Below you find the band gaps for 10 crystals of space group Amm2. The numbers are calculated values. We used PBEsol in GPAW. The crystal structures were relaxed beforehand with a different method, r2SCAN. Unlike the other columns, the mean atomic mass depends only on the formula.

```
crystal     mean atomic mass (u)  band gap (eV)
ZrW3Si8                       72          0.000
PtWMoSi3                      93          0.000
MgSiSb2O8                     35          0.994
Al4As3P                       45          1.213
AlGaIn6S8                     65          0.664
Si7Sn                         39          0.187
In4As3P                       89          0.000
Ga4As3P                       67          0.727
AlGaW2B2                      81          0.000
SiGe4SnPb2                   106          0.000
```

Compare the mean atomic mass with the band gap. On the whole, a higher mean atomic mass comes with a smaller band gap. Take Ga4As3P and Si7Sn. The mean atomic mass of Ga4As3P is higher, 67 u against 39 u. But its band gap is larger, 0.727 eV against 0.187 eV. The mean band gap is 0.000 eV for the 3 crystals that contain tungsten. It is 0.541 eV for all the others.